**Calculated elastic constant C44, density and elastic constant C13 for crystals of space group R3**

We calculated the elastic constant C44, density and elastic constant C13 of 18 crystals of space group R3 with PET-OMat-S, using UPET. The table collects the results.

| crystal | C44 (GPa) | density (g/cm³) | C13 (GPa) |
|---|---|---|---|
| MgTiSb2S6 | 16.66 | 3.709 | 21 |
| TiCuSn2O6 | 29.21 | 5.836 | 40 |
| MnBe3AgAu3 | 30.00 | 11.546 | 87 |
| LaScBi2O6 | 37.60 | 7.277 | 43 |
| Zr3Nb3SnSb | 38.53 | 8.002 | 100 |
| Co3NiSn4 | 42.42 | 9.267 | 87 |
| Ru4Ge3C | 43.94 | 9.543 | 116 |
| CrIr3Si4 | 44.69 | 11.294 | 66 |
| Sc2TiBiO6 | 48.99 | 5.777 | 100 |
| Cr2BiAsO6 | 64.78 | 6.367 | 80 |
| YCr2BiO6 | 65.66 | 6.395 | 109 |
| CrRu3Si4 | 73.07 | 7.436 | 106 |
| Co3MoSi3Ge | 82.37 | 7.150 | 124 |
| Al4Ni3Pt | 86.59 | 7.645 | 111 |
| Sc2AlFeO6 | 86.88 | 4.189 | 101 |
| V3CrO6 | 90.11 | 4.694 | 139 |
| LiNbTeO6 | 112.89 | 5.034 | 77 |
| MnFeCo6Si8 | 116.17 | 6.521 | 137 |

- Crystals with a higher elastic constant C44 mostly have a higher elastic constant C13 too.
- Ru4Ge3C and LiNbTeO6 are one counterexample. The elastic constant C44 of LiNbTeO6 (112.89 GPa) is higher than that of Ru4Ge3C (43.94 GPa), but the elastic constant C13 of LiNbTeO6 (77 GPa) is lower than that of Ru4Ge3C (116 GPa).
- The elastic constant C13 ranges from 21 GPa for MgTiSb2S6 up to 139 GPa for V3CrO6.